Density, lattice parameter b and lattice parameter a of crystals of space group Pmc2_1 that contain boron: calculated values

The table lists the calculated density, lattice parameter b and lattice parameter a of 7 crystals of space group Pmc2_1 that contain boron. All values were obtained with PET-MAD-S 1.6 in UPET.

| crystal | density (g/cm³) | b (Å) | a (Å) |
|---|---|---|---|
| FeNiB2 | 7.292 | 3.887 | 2.972 |
| HfVB2 | 9.456 | 4.691 | 3.099 |
| HfTiBC | 9.402 | 4.779 | 3.002 |
| HfTiB2 | 8.724 | 4.808 | 3.131 |
| ZrHfB2 | 9.138 | 5.052 | 3.202 |
| ScHfB2 | 7.753 | 5.066 | 3.173 |
| GaBP2 | 3.801 | 6.185 | 3.460 |

Crystals with a larger lattice parameter b tend to have a larger lattice parameter a. The tendency does not hold for HfTiBC compared with HfVB2. Although the lattice parameter b of HfTiBC is larger, at 4.779 Å against 4.691 Å, its lattice parameter a of 3.002 Å is smaller than the 3.099 Å of HfVB2. GaBP2 shows the largest lattice parameter a in the table, 3.460 Å. The smallest lattice parameter a, 2.972 Å, belongs to FeNiB2.